### The mean nearest-neighbour distance, degree of spin polarisation near the Fermi level and net spin moment per atom of crystals of space group P3m1

Listed below are 8 crystals of space group P3m1 together with their mean nearest-neighbour distance, degree of spin polarisation near the Fermi level and net spin moment per atom, as calculated in VASP at the PBEsol level.

```json
[
  {"crystal": "In2CoAu", "mean nearest-neighbour distance (Å)": 2.68, "degree of spin polarisation (%)": 62.0, "net moment per atom (μB)": 0.3},
  {"crystal": "In4CoCu3", "mean nearest-neighbour distance (Å)": 2.65, "degree of spin polarisation (%)": 44.9, "net moment per atom (μB)": 0.1},
  {"crystal": "FeNiSbI", "mean nearest-neighbour distance (Å)": 2.57, "degree of spin polarisation (%)": 34.0, "net moment per atom (μB)": 0.3},
  {"crystal": "TiCo3Cu4", "mean nearest-neighbour distance (Å)": 2.48, "degree of spin polarisation (%)": 41.8, "net moment per atom (μB)": 0.6},
  {"crystal": "FeCo", "mean nearest-neighbour distance (Å)": 2.45, "degree of spin polarisation (%)": 3.7, "net moment per atom (μB)": 1.8},
  {"crystal": "Co3Ni4Cu", "mean nearest-neighbour distance (Å)": 2.44, "degree of spin polarisation (%)": 71.4, "net moment per atom (μB)": 0.9},
  {"crystal": "MnFe2CuGe2", "mean nearest-neighbour distance (Å)": 2.39, "degree of spin polarisation (%)": 20.8, "net moment per atom (μB)": 0.9},
  {"crystal": "MnCdO2", "mean nearest-neighbour distance (Å)": 2.08, "degree of spin polarisation (%)": 65.5, "net moment per atom (μB)": 1.2}
]
```

As a general trend, a crystal with a larger mean nearest-neighbour distance tends to have a smaller net spin moment per atom. The trend does not hold for FeCo and MnFe2CuGe2. Although the mean nearest-neighbour distance of FeCo is larger (2.45 Å against 2.39 Å), its net spin moment per atom of 1.8 μB is larger than the 0.9 μB of MnFe2CuGe2. With mean nearest-neighbour distances of 2.45 Å and 2.44 Å, FeCo and Co3Ni4Cu are close in this respect, yet the net spin moment per atom is 1.8 μB for the one and 0.9 μB for the other. For the mean nearest-neighbour distance, the extremes are In2CoAu (2.68 Å) and MnCdO2 (2.08 Å), the former being the largest and the latter the smallest.